### Results for films with (11-20) faces: minimum direct gap, ionisation energy and electron affinity

Below are the calculated minimum direct gap, ionisation energy and electron affinity of 14 films with (11-20) faces. The calculations used LDA as implemented in SIESTA 5.4.2. Structural relaxation was carried out in advance with PBEsol, and the values were calculated for those structures.

```
crystal,crystal structure,film,minimum direct gap (eV),ionisation energy (eV),electron affinity (eV)
Na3LiS4(11-20),P-6m2,4.3 Å,1.61,3.9,2.34
GeSn(11-20),R-3m,"8.6 Å, H-capped",0.45,4.6,4.11
Si2Ge3Sn(11-20),P3m1,"6.1 Å, H-capped",1.50,4.8,3.36
GeSnTeSe(11-20),R3m,4.2 Å,0.92,4.9,4.02
ZnGeAsP(11-20),R3m,7.8 Å,0.67,5.2,4.79
Hg3Te2Se(11-20),P3m1,9.0 Å,0.87,5.2,4.33
In5As3P2(11-20),R3m,4.2 Å,1.84,5.4,3.72
InBAs2(11-20),R3m,3.8 Å,1.19,5.4,4.24
MgCd3Te4(11-20),R3m,6.9 Å,1.81,5.5,3.65
Zn2TeS(11-20),R3m,8.1 Å,2.06,5.7,3.62
Al2InAsN2(11-20),P3m1,3.5 Å,1.96,5.7,3.88
ZnSiN2(11-20),R3m,4.6 Å,1.43,5.7,4.65
MgZnCd2O4(11-20),P3m1,6.8 Å,1.03,5.8,4.75
MgAlGaO4(11-20),R3m,7.9 Å,2.46,6.0,3.57
```

Crystals with a larger electron affinity tend to have a smaller minimum direct gap, though not in every case. A departure from this pattern is seen for Al2InAsN2(11-20) and Si2Ge3Sn(11-20). Their electron affinities are 3.88 eV and 3.36 eV, so Al2InAsN2(11-20) has the larger electron affinity, but the minimum direct gaps are 1.96 eV and 1.50 eV, so the minimum direct gap of Al2InAsN2(11-20) is larger. Here, too, the tendency does not hold. For MgZnCd2O4(11-20), the electron affinity is larger than for GeSn(11-20) (4.75 eV and 4.11 eV), whereas the minimum direct gap is larger (1.03 eV and 0.45 eV). Among these crystals, MgAlGaO4(11-20) has the largest minimum direct gap, 2.46 eV, and GeSn(11-20) has the smallest, 0.45 eV.